# Point defects in crystals that contain nitrogen with their computed outward shift of the neighbours and maximum shift of a host atom

For 14 point defects in crystals that contain nitrogen, the table gives the outward shift of the neighbours and maximum shift of a host atom. These are calculated values, obtained with MACE-MPA-0 in MACE 0.3.16.

| crystal | crystal structure | defect | mean outward shift of neighbours (Å) | max. shift of a host atom (Å) |
|---|---|---|---|---|
| Si2GeN4 | Imma | Si vacancy (6-fold site), cell of 27 atoms | 0.20 | 0.2 |
| ScGaN2 | R-3m | Sc vacancy, cell of 27 atoms | 0.14 | 0.1 |
| ScZr2CN2 | P3m1 | C vacancy, cell of 23 atoms | 0.08 | 0.1 |
| ZrTiNbN3 | Imm2 | Zr-on-Ti antisite, cell of 30 atoms | 0.08 | 0.1 |
| ZrHfNbN3 | Imm2 | Zr vacancy, cell of 29 atoms | 0.04 | 0.2 |
| TiN | rock salt | Ti vacancy, cell of 31 atoms | 0.04 | 0.1 |
| Hf8N5 | P-4m2 | N vacancy (site 1 of 4), cell of 25 atoms | 0.03 | 0.1 |
| ZrTaNb2N4 | P-6m2 | Zr-on-Nb antisite, cell of 32 atoms | 0.03 | 0.0 |
| Ti2BrN2Cl | – | Br-on-Cl antisite, sheet, cell of 24 atoms | 0.02 | 0.0 |
| Ge2SiN4 | P2_1/m | Si vacancy, cell of 27 atoms | 0.01 | 0.2 |
| Zr4CN3 | R-3m | N-on-C antisite, cell of 32 atoms | 0.01 | 0.0 |
| Si5GeN8 | Pm | N vacancy (site 4 of 8), cell of 27 atoms | -0.08 | 0.1 |
| InN | zinc blende | N vacancy, cell of 31 atoms | -0.12 | 0.1 |
| SiGeN2O | Cm | O vacancy (next to 2 Ge), cell of 29 atoms | -0.25 | 0.3 |

In this table the maximum shift of a host atom and the outward shift of the neighbours show no clear relation to each other. Of all entries, the Si vacancy in Si2GeN4 has the largest outward shift of the neighbours (0.20 Å) and the O vacancy in SiGeN2O has the smallest outward shift of the neighbours (-0.25 Å).